Outward shift of the neighbours, defect formation energy and maximum shift of a host atom for a set of point defects in crystals that contain aluminium

Each row gives outward shift of the neighbours, defect formation energy and maximum shift of a host atom for one of 11 point defects in crystals that contain aluminium. The values come from LDA calculations in CP2K.

| crystal | crystal structure | defect | mean outward shift of neighbours (Å) | defect formation energy (eV) | max. shift of a host atom (Å) |
|---|---|---|---|---|---|
| Al2GaInSb4 | I-42m | In-on-Al antisite, cell of 32 atoms | 0.115 | 0.237 | 0.12 |
| AlAg | R-3m | Ag-on-Al antisite, cell of 32 atoms | 0.024 | −0.254 | 0.08 |
| CaAl2 | cubic Laves | Al vacancy, cell of 23 atoms | 0.023 | 1.508 | 0.05 |
| TiAl4Cu | I-4m2 | Cu vacancy, cell of 23 atoms | −0.012 | 1.125 | 0.08 |
| Al2InPN2 | P3m1 | P-on-N antisite (next to 1 Al), cell of 24 atoms | 0.556 | 2.182 | 0.56 |
| Al2Ga2Sb3As | Pm | Sb vacancy (site 3 of 3), cell of 31 atoms | −0.354 | 2.607 | 0.90 |
| Al2In3As4P | R3m | P-on-As antisite (next to 4 In), cell of 30 atoms | −0.061 | −0.091 | 0.07 |
| AlIn4As4P | Cm | In vacancy (site 1 of 4), cell of 29 atoms | −0.409 | 3.462 | 0.50 |
| Al5InAs6 | P3m1 | Al vacancy (site 3 of 5), cell of 47 atoms | −0.147 | 4.003 | 0.30 |
| AlAs | zinc blende | As vacancy, cell of 53 atoms | −0.208 | 3.959 | 0.21 |
| Al3BAs2P2 | P3m1 | Al-on-As antisite (next to 1 Al and 3 B), cell of 32 atoms | 0.070 | 1.934 | 0.09 |

The defect formation energy ranges from −0.254 eV for the Ag-on-Al antisite in AlAg to 4.003 eV for the Al vacancy in Al5InAs6. Crystals with a higher defect formation energy mostly have a larger maximum shift of a host atom as well. The Al vacancy in Al5InAs6 and the Sb vacancy in Al2Ga2Sb3As go against this tendency. The Al vacancy in Al5InAs6 has the higher defect formation energy of the two (4.003 eV against 2.607 eV). Yet its maximum shift of a host atom is smaller: 0.30 Å against 0.90 Å. The same happens for the As vacancy in AlAs and the P-on-N antisite in Al2InPN2. Of the two, the As vacancy in AlAs has the higher defect formation energy (3.959 eV vs. 2.182 eV). Its maximum shift of a host atom is still smaller (0.21 Å vs. 0.56 Å). Of the crystals listed, 6 contain arsenic. Their mean defect formation energy is 2.646 eV, against 0.960 eV for the others. All defects are neutral, and their energies refer to atoms exchanged with the pure elements.